# Volume per atom and density of crystals that contain gold

For 12 crystals that contain gold, volume per atom and density were calculated with CHGNet 0.3.0 in the chgnet package and are tabulated below. The mean atomic mass is not a calculated result but follows from the formula.

| crystal | volume per atom (Å³) | mean atomic mass (u) | density (g/cm³) |
|---|---|---|---|
| AuPt (R-3m) | 16.9 | 196.03 | 19.288 |
| InCuAu2Sn (P3m1) | 21.0 | 138.20 | 10.925 |
| Ga2InAu2 (P6_3/mmc) | 21.1 | 129.64 | 10.187 |
| Zn3Ni3Au2 (P-4m2) | 13.9 | 95.77 | 11.477 |
| Cs2AuPdF6 (Fm-3m) | 18.4 | 68.32 | 6.150 |
| MnAu2 (I4/mmm) | 17.1 | 149.63 | 14.523 |
| K5AuAs2 (P6_3/mmc) | 35.2 | 67.79 | 3.202 |
| Cu3Au (Cu3Au type) | 13.4 | 96.90 | 11.988 |
| Cs2AuPtF6 (Fm-3m) | 19.7 | 77.19 | 6.499 |
| AgAu (Pmma) | 18.0 | 152.42 | 14.050 |
| AuSb2 (fluorite) | 26.4 | 146.83 | 9.220 |
| Y2CuAu (Heusler) | 22.4 | 109.58 | 8.106 |

Mean atomic mass and density tend to increase together across the table. AuSb2 and Cu3Au run against this trend. The mean atomic mass of AuSb2 is higher (146.83 u against 96.90 u), but its density is lower (9.220 g/cm³ against 11.988 g/cm³). AuSb2 is less dense than Cu3Au despite its heavier atoms, because they take up more room (26.4 Å³ against 13.4 Å³ per atom). Likewise, the higher mean atomic mass of Ga2InAu2 relative to Zn3Ni3Au2 (129.64 u vs. 95.77 u) coincides with a lower density (10.187 g/cm³ vs. 11.477 g/cm³). The lower density of Ga2InAu2 relative to Zn3Ni3Au2, despite heavier atoms, follows from its larger volume per atom: 21.1 Å³ against 13.9 Å³. AuPt has the highest density (19.288 g/cm³), K5AuAs2 the lowest (3.202 g/cm³).